We calculated the band gaps of 11 crystals that contain oxygen with revTPSS. The calculations were run in VASP 6.6.1. The results are in the table. Before these calculations, the structures had been relaxed with a different method, PBE. The mean atomic mass is not a calculated result. It follows from the formula.

```
crystal              band gap (eV)  mean atomic mass (u)
TaNb3O8 (Pmmm)               0.000                 48.97
ZnCdO2 (P-4m2)               0.000                 52.45
La3Al2RuO9 (P4/mmm)          0.000                 47.72
In2CdO4 (spinel)             0.897                 58.01
Sr2TiSnO6 (P4/mmm)           1.972                 43.78
SrTi2PbO6 (Fm-3m)            1.975                 48.65
Ta2O5 (Cmmm)                 2.197                 63.13
LiTaO3 (R3c)                 3.773                 47.18
ZrHfO4 (Pban)                4.384                 55.62
ZrHf3O8 (P-1)                4.515                 62.89
SiO2 (P4_12_12)              5.852                 20.03
```

We see no clear link between the band gap and the mean atomic mass here.